For this exercise, the formation energy, density and mean nearest-neighbour distance of 20 crystals of three elements were calculated with r2SCAN+SOC, using the unnamed code, and collected in the table below.

```
crystal	structure	formation energy (eV/atom)	density (g/cm³)	mean nearest-neighbour distance (Å)
HfAu7Pt	Imm2	-0.2217	18.5	2.8048
Al2W5Mo	P-4m2	-0.0973	14.5	2.5541
NbAl2W5	P-4m2	-0.1181	14.1	2.5691
TaNbN2	Pmma	-1.2762	11.8	2.2062
W2SiGe3	Amm2	0.0612	11.6	2.6426
AlWMo2	P4_2/mmc	-0.1913	11.0	2.5459
In7CuAu4	P-43m	-0.2402	10.2	2.7762
TiTaC	P3m1	-0.7274	10.0	2.1508
TiZnRh2	Heusler	-0.8556	9.6	2.6177
TiRu2Si	Heusler	-0.9707	8.7	2.5808
Hg4SeS3	P3m1	-0.2541	7.6	2.5715
Zr2Nb4C3	P-3m1	-0.6219	7.3	2.2242
TaAl6W	P4/mmm	-0.2428	7.2	2.7029
Rb2LiAu3	P-3m1	-0.3106	6.6	3.0676
YNbC2	R-3m	-0.6248	6.4	2.3190
TiMoSi4	P4/mmm	-0.4081	5.2	2.6153
Mg6Te5Se	C2/m	-1.0439	4.7	2.8664
Si2Ge3C	P3m1	0.3999	4.4	2.1964
BaNaP	P-62m	-0.9814	3.7	3.1257
Na4Ag5P3	P-1	-0.1028	3.1	2.4956
```

Comparing the columns for mean nearest-neighbour distance and formation energy revealed no clear tendency in either direction. In this set, the mean nearest-neighbour distance ranged from 2.1508 Å for TiTaC to 3.1257 Å for BaNaP.